Below are volume per atom, elastic constant C12 and Young's modulus for 6 crystals that contain tin. These are calculated values, obtained with PBE in VASP.

```
crystal,volume per atom (Å³),C12 (GPa),Young's modulus (GPa)
Si6SnPb (R3m),24.291,40,101.27
Ba2SnPbO6 (P4/mmm),15.608,57,177.77
Si7Sn (P-4m2),22.098,27,131.99
ScGe4Sn3 (Pm-3m),23.837,34,33.07
Ge2SnTeSe2 (P3m1),26.862,22,54.59
ZnPtSn2 (P-3m1),21.820,68,57.62
```

Crystals with a larger volume per atom mostly have a lower elastic constant C12. Compare Si6SnPb with Si7Sn. The volume per atom is 24.291 Å³ for Si6SnPb and 22.098 Å³ for Si7Sn. The elastic constant C12 is 40 GPa for Si6SnPb and 27 GPa for Si7Sn, so Si6SnPb has the higher elastic constant C12 despite its larger volume per atom.